The table lists density and lattice parameter a for 7 crystals of the Cu3Au type, calculated with PBE in VASP. Unlike the other columns, the mean atomic mass needs no calculation. The formula gives it.

| crystal | mean atomic mass (u) | density (g/cm³) | a (Å) |
|---|---|---|---|
| TlRe3 | 191 | 19.2 | 4.0415 |
| Ba3Lu | 147 | 4.8 | 5.8901 |
| RhTe3 | 121 | 8.4 | 4.5851 |
| Cs3Mg | 106 | 2.3 | 6.7697 |
| SrV3 | 60 | 5.3 | 4.2108 |
| KZn3 | 59 | 3.8 | 4.6679 |
| CoC3 | 24 | 5.2 | 3.1142 |

Start with the extremes. Cs3Mg has the largest lattice parameter a in the table, at 6.7697 Å. CoC3 has the smallest, at 3.1142 Å. Now compare lattice parameter a and density. Crystals with a larger lattice parameter a mostly have a lower density. This is a tendency, not a strict rule. The trend does not hold for every pair. Compare RhTe3 with CoC3. The lattice parameter a of RhTe3 is 4.5851 Å, that of CoC3 is 3.1142 Å. But the density of RhTe3 is higher, at 8.4 g/cm³ against 5.2 g/cm³.